Below are 12 films with (11-20) faces that contain phosphorus with their electron affinity, mean nearest-neighbour distance, band gap and surface energy. All values were calculated with r2SCAN using the unnamed code.

```
crystal           crystal structure    film  electron affinity (eV)  mean nearest-neighbour distance (Å)  band gap (eV)  surface energy (J/m²)
In3AsP2(11-20)                 P3m1   4.2 Å                    3.49                                 2.51           2.03                    0.5
AlGaIn2P4(11-20)               P3m1  10.1 Å                    3.77                                 2.41           1.85                    0.7
In4AsP3(11-20)                 P3m1   8.4 Å                    3.81                                 2.53           1.73                    0.6
AlP(11-20)                 wurtzite   5.8 Å                    4.34                                 2.33           1.66                    1.0
BP(11-20)                  wurtzite   6.3 Å                    4.28                                 1.89           1.59                    1.7
AlGa4P5(11-20)                  R3m   7.7 Å                    4.14                                 2.33           1.55                    0.9
CsCd4P3(11-20)                 R-3m   4.3 Å                    1.99                                 2.64           1.38                    0.4
GaIn4P5(11-20)                  R3m   6.1 Å                    4.57                                 2.47           0.90                    0.8
K4ZnP2(11-20)                  R-3m   8.5 Å                    2.20                                 2.76           0.62                    0.4
In2PN(11-20)                   P3m1   9.7 Å                    4.73                                 2.22           0.47                    0.5
AlGaPN(11-20)                   R3m   8.6 Å                    4.37                                 1.94           0.45                    0.4
Al4SbAsP2(11-20)                R3m   6.1 Å                    4.98                                 2.39           0.36                    0.8
```

- At 4.98 eV, the electron affinity of Al4SbAsP2(11-20) is the largest electron affinity here. The smallest electron affinity is that of CsCd4P3(11-20), at 1.99 eV.
- In most cases, the crystals with a larger mean nearest-neighbour distance show a smaller electron affinity.
- Al4SbAsP2(11-20) and BP(11-20) go against the trend. With 2.39 Å against 1.89 Å, Al4SbAsP2(11-20) has the larger mean nearest-neighbour distance, yet its electron affinity of 4.98 eV is larger than the 4.28 eV of BP(11-20).
- A further case is GaIn4P5(11-20) compared with AlGa4P5(11-20). With 2.47 Å against 2.33 Å, the mean nearest-neighbour distance of GaIn4P5(11-20) is larger, yet its electron affinity is larger: 4.57 eV for GaIn4P5(11-20) and 4.14 eV for AlGa4P5(11-20).
- The mean nearest-neighbour distance hardly tells AlGaIn2P4(11-20) and Al4SbAsP2(11-20) apart (2.41 Å against 2.39 Å). The electron affinity does, with 3.77 eV against 4.98 eV.